Here the calculated density and mean nearest-neighbour distance are shown for 9 crystals of space group P3m1. The values come from AM05 calculations carried out in VASP 6.6.1. The mean atomic mass is taken from the formula of each crystal and does not come from the calculations.

| crystal | density (g/cm³) | mean nearest-neighbour distance (Å) | mean atomic mass (u) |
|---|---|---|---|
| CdHgSeS | 6.5 | 2.580 | 106.0 |
| AlGaInSb3 | 5.1 | 2.690 | 96.1 |
| CoPd3Te2SeS | 8.6 | 2.567 | 93.1 |
| MgHgO2 | 7.3 | 2.034 | 64.2 |
| MgGeSe2 | 4.1 | 2.657 | 63.7 |
| SrZnAl2As | 4.1 | 2.652 | 56.4 |
| ZnCdO2 | 6.2 | 2.023 | 52.4 |
| MgZn3O4 | 5.0 | 1.977 | 35.6 |
| ScAl2GaN4 | 4.0 | 1.929 | 28.1 |

The mean atomic mass mostly follows the mean nearest-neighbour distance, so that a larger mean nearest-neighbour distance tends to come with a higher mean atomic mass. CdHgSeS and MgGeSe2 are one counterexample. The mean nearest-neighbour distance of MgGeSe2 (2.657 Å) is larger than that of CdHgSeS (2.580 Å), but the mean atomic mass of MgGeSe2 (63.7 u) is lower than that of CdHgSeS (106.0 u). A further exception concerns SrZnAl2As and CoPd3Te2SeS. SrZnAl2As has the larger mean nearest-neighbour distance of the two (2.652 Å against 2.567 Å), yet its mean atomic mass of 56.4 u is lower than the 93.1 u of CoPd3Te2SeS. The two ends of the mean nearest-neighbour distance column are AlGaInSb3, whose value of 2.690 Å is the largest, and ScAl2GaN4, whose value of 1.929 Å is the smallest.